# Volume per atom and band gap of crystals of space group R32 that contain oxygen: Calculated Values

The volume per atom and band gap of 11 crystals of space group R32 that contain oxygen were computed in VASP 6.6.1 at the PBEsol level and are listed here.

| crystal | volume per atom (Å³) | band gap (eV) |
|---|---|---|
| SrSc2NbO6 | 12.6 | 0.0 |
| Ca6Ti2ZnCoO12 | 11.8 | 0.0 |
| HfZnO3 | 11.5 | 3.3 |
| LaV2BiO6 | 11.6 | 0.0 |
| YGa2InO6 | 10.9 | 2.0 |
| LaLuIn2O6 | 13.5 | 2.6 |
| LaSc2AlO6 | 12.2 | 3.5 |
| SrAl2SnO6 | 10.4 | 0.7 |
| BaZr3O6 | 13.6 | 0.0 |
| NaLiBi2O6 | 12.8 | 0.6 |
| AgP2HO6 | 7.9 | 0.0 |

The volume per atom does not follow the band gap in any clear way here. Whether every one of these crystals can be made is not settled by such calculations. Some are known only on paper.